### Computed entropy at 298 K and lattice parameter a for crystals of the CsCl type that contain palladium

For 7 crystals of the CsCl type that contain palladium, the entropy at 298 K and lattice parameter a have been calculated with PET-OMAD-S, using UPET. The results are collected in the table below.

```
crystal  entropy at 298 K (J/(K·mol of atoms))  a (Å)
CaPd                                        42   3.47
LuPd                                        49   3.40
ScPd                                        39   3.27
InPd                                        44   3.25
CuPd                                        35   2.96
LiPd                                        28   2.94
BePd                                        24   2.80
```

The highest entropy at 298 K in the table belongs to LuPd (49 J/(K·mol of atoms)), the lowest to BePd (24 J/(K·mol of atoms)). In general, the higher the entropy at 298 K, the larger the lattice parameter a, with some exceptions. One departure from the trend concerns LuPd and CaPd. With an entropy at 298 K of 49 J/(K·mol of atoms), LuPd lies above CaPd at 42 J/(K·mol of atoms), but its lattice parameter a, 3.40 Å, is smaller than that of CaPd, 3.47 Å.